# Fermi velocity, lattice parameter a, density and density of states near the Fermi level of crystals with the bcc structure

We list 9 crystals with the bcc structure in the table below. Each row shows the Fermi velocity, lattice parameter a, density and density of states near the Fermi level of one crystal. These values were computed with PW91 in GPAW 26.7.0.

| crystal | mean Fermi velocity (×10⁵ m/s) | a (Å) | density (g/cm³) | DOS within 0.2 eV of the Fermi level (states/eV per atom) |
|---|---|---|---|---|
| Ta | 5.85 | 3.32 | 16.463 | 1.4 |
| Nb | 5.52 | 3.30 | 8.570 | 1.5 |
| Ag | 13.71 | 3.30 | 9.997 | 0.3 |
| W | 8.03 | 3.18 | 18.937 | 0.5 |
| Mo | 7.71 | 3.16 | 10.099 | 0.6 |
| Ru | 3.57 | 3.05 | 11.804 | 2.1 |
| V | 3.85 | 3.00 | 6.269 | 1.8 |
| Fe | 3.99 | 2.84 | 8.089 | 1.0 |
| Ni | 2.72 | 2.80 | 8.884 | 1.6 |

Crystals with a higher Fermi velocity mostly have a larger lattice parameter a as well. W and Ta form an exception. W has the higher Fermi velocity of the two, with 8.03 ×10⁵ m/s against 5.85 ×10⁵ m/s. Its lattice parameter a, however, is smaller, with 3.18 Å against 3.32 Å. Likewise, Mo has a higher Fermi velocity than Nb, with 7.71 ×10⁵ m/s against 5.52 ×10⁵ m/s. Despite this, the lattice parameter a of Mo is smaller than that of Nb, with 3.16 Å against 3.30 Å. The lattice parameter a ranges from 2.80 Å for Ni to 3.32 Å for Ta.